**Crystals of space group P2_1/m that contain silicon and their calculated density of states near the Fermi level, lattice parameter b and lattice parameter a**

For 8 crystals of space group P2_1/m that contain silicon, we calculated the density of states near the Fermi level, lattice parameter b and lattice parameter a with optB88-vdW, using SIESTA, and collect the results in the following table.

| crystal | DOS within 0.2 eV of the Fermi level (states/eV per atom) | b (Å) | a (Å) |
|---|---|---|---|
| HfWSiGe | 0.470 | 4.2141 | 5.0164 |
| TiMoSi2 | 0.577 | 4.0360 | 4.8923 |
| Si3Sn | 0.175 | 3.9894 | 6.7614 |
| ZrHfSiGe | 0.326 | 3.8080 | 5.3631 |
| HfTaSiGe | 0.447 | 3.7728 | 5.2065 |
| HfNbSiGe | 0.451 | 3.7607 | 5.2245 |
| HfTiSiGe | 0.437 | 3.7322 | 5.2234 |
| TiPdSi2 | 0.357 | 3.5458 | 4.9376 |

Looking down the table, one sees that the density of states near the Fermi level mostly runs opposite to the lattice parameter a: crystals with a larger lattice parameter a usually have a lower density of states near the Fermi level. HfNbSiGe is an exception to this trend: its lattice parameter a is larger than that of TiPdSi2 (5.2245 Å against 4.9376 Å), yet its density of states near the Fermi level is higher (0.451 states/eV per atom against 0.357 states/eV per atom). Of all entries, Si3Sn shows the largest lattice parameter a, at 6.7614 Å, while TiMoSi2 shows the smallest lattice parameter a, at 4.8923 Å.